This table holds calculated densities of states near the Fermi level for 16 crystals of space group Pmm2 that contain silicon. The calculations used LDA and were run in SIESTA 5.4.2. The crystal structures used here had been relaxed beforehand with r2SCAN. The mean atomic mass is fixed by the formula of each crystal, so it is not an output of the calculations.

| crystal | DOS within 0.2 eV of the Fermi level (states/eV per atom) | mean atomic mass (u) |
|---|---|---|
| Ta2NbWSi4 | 0.483 | 93.87 |
| NiIrSiGe | 0.295 | 87.91 |
| ZrTiW2Si4 | 0.453 | 77.39 |
| ZrTiTa2Si4 | 0.500 | 76.67 |
| CoNiPtSi3 | 0.546 | 66.16 |
| Ti2NbWSi4 | 0.546 | 60.60 |
| ZrTiMo2Si4 | 0.648 | 55.42 |
| NiPdSi2 | 0.291 | 55.32 |
| Ti3WSi4 | 0.526 | 54.97 |
| ZrTiNb2Si4 | 0.509 | 54.66 |
| Ti3TaSi4 | 0.480 | 54.61 |
| CoNiSiGe | 0.509 | 54.59 |
| ZrTiV2Si4 | 0.601 | 44.16 |
| Ti3MoSi4 | 0.532 | 43.99 |
| Ti3NbSi4 | 0.518 | 43.61 |
| Si4GeC3 | 0.101 | 27.63 |

- At the top of the density of states near the Fermi level range is ZrTiMo2Si4 with 0.648 states/eV per atom, and at the bottom is Si4GeC3 with 0.101 states/eV per atom.
- In this table, the mean atomic mass and the density of states near the Fermi level show no clear relation.
- Averaged over the 3 crystals that contain germanium, the density of states near the Fermi level is 0.302 states/eV per atom. For the rest it is 0.510 states/eV per atom.
- Along ZrTiV2Si4 0.601 states/eV per atom, ZrTiNb2Si4 0.509 states/eV per atom, ZrTiTa2Si4 0.500 states/eV per atom, where one element moves down its group, the density of states near the Fermi level falls step by step.
- A pair with almost equal mean atomic mass is ZrTiMo2Si4 and NiPdSi2, at 55.42 u and 55.32 u. Their density of states near the Fermi level differs clearly, at 0.648 states/eV per atom and 0.291 states/eV per atom.